The table lists the density of states near the Fermi level and work function of 18 films that contain ruthenium. All values were calculated with PBEsol in VASP 6.6.1.

```
crystal	crystal structure	film	DOS within 0.2 eV of the Fermi level (states/eV per atom)	work function (eV)
IrRu3(100)	Imm2	4.1 Å	1.73	4.715
Rh4Ru(311)	–	11 Å, Ru at the surface	1.54	4.808
CoRu3(001)	C2/m	4.6 Å	1.53	5.016
TiRu2(001)	I4_1/amd	5.9 Å	1.37	4.806
TaRu(11-20)	R-3m	5.8 Å	1.21	4.125
Fe5Ru2(110)	–	14 Å, Ru at the surface	1.09	5.321
FeRu2Sn(110)	Heusler	6.5 Å	1.08	4.656
RuMo(100)	C2	10.5 Å	1.03	4.381
YMgRu(010)	Cmcm	13.6 Å	0.98	3.398
Al3CoRu2(100)	Cmmm	8.3 Å	0.94	4.814
Th2CoRu(001)	–	8 Å, Ru at the surface	0.85	3.530
TiNbAl2Ru(110)	I4mm	8.7 Å	0.69	4.316
Al5Co4Ru(101)	–	11 Å, Al at the surface	0.65	4.179
Al6CoNiRu4(010)	Cmmm	18.5 Å	0.64	4.873
IrRuGe2(010)	Pmn2_1	11.8 Å	0.57	4.803
IrRuSiGe(110)	P4mm	10.3 Å	0.51	4.938
Mg3Ru2(001)	P4_132	6.9 Å	0.50	3.912
Ti7Ru14Si5Ge2(110)	–	15 Å, Ge at the surface	0.32	4.393
```

At the top of the range in density of states near the Fermi level stands IrRu3(100), with 1.73 states/eV per atom. At the bottom stands Ti7Ru14Si5Ge2(110), with 0.32 states/eV per atom. No clear link between the work function and the density of states near the Fermi level can be seen here.